# Distance to the site's neighbours, change in volume per atom and density of states near the Fermi level of point defects in crystals that contain copper

For 7 point defects in crystals that contain copper, the table gives distance to the site's neighbours, change in volume per atom and density of states near the Fermi level as calculated with r2SCAN in VASP 6.6.1.

| crystal | crystal structure | defect | mean distance to neighbours (Å) | change in volume (%) | DOS within 0.4 eV of the Fermi level (states/eV per atom) |
|---|---|---|---|---|---|
| AlInCu | Ima2 | 12.5% Zn | 2.79 | -0.12 | 0.341 |
| ZrAlCu | Imma | 8.33% Hf | 3.05 | -0.23 | 0.904 |
| SrCu2Sb2 | P4/nmm | 25% Au | 2.84 | 4.03 | 0.265 |
| Ti2Cu | I4/mmm | 11.1% Au | 2.81 | 1.46 | 0.650 |
| CuRh2Se4 | spinel | Pt-doped, cell of 28 atoms | 2.51 | 0.71 | 0.419 |
| Cu3Sn | Pmmn | 12.5% Bi | 2.84 | 1.57 | 0.245 |
| Al2CuRh | Pmm2 | Ag-doped, cell of 24 atoms | 2.66 | 1.93 | 0.303 |

On the whole, the crystals with a larger change in volume per atom are those with a lower density of states near the Fermi level, with some exceptions. Compare Ti2Cu with 11.1% Au with AlInCu with 12.5% Zn: Ti2Cu with 11.1% Au has the larger change in volume per atom, 1.46 % against -0.12 %, and still its density of states near the Fermi level (0.650 states/eV per atom) is higher than that of AlInCu with 12.5% Zn (0.341 states/eV per atom). Looking at the change in volume per atom alone, the range runs from -0.23 % for ZrAlCu with 8.33% Hf to 4.03 % for SrCu2Sb2 with 25% Au. The 3 crystals that contain aluminium have a mean change in volume per atom of 0.53 %, the others one of 1.94 %.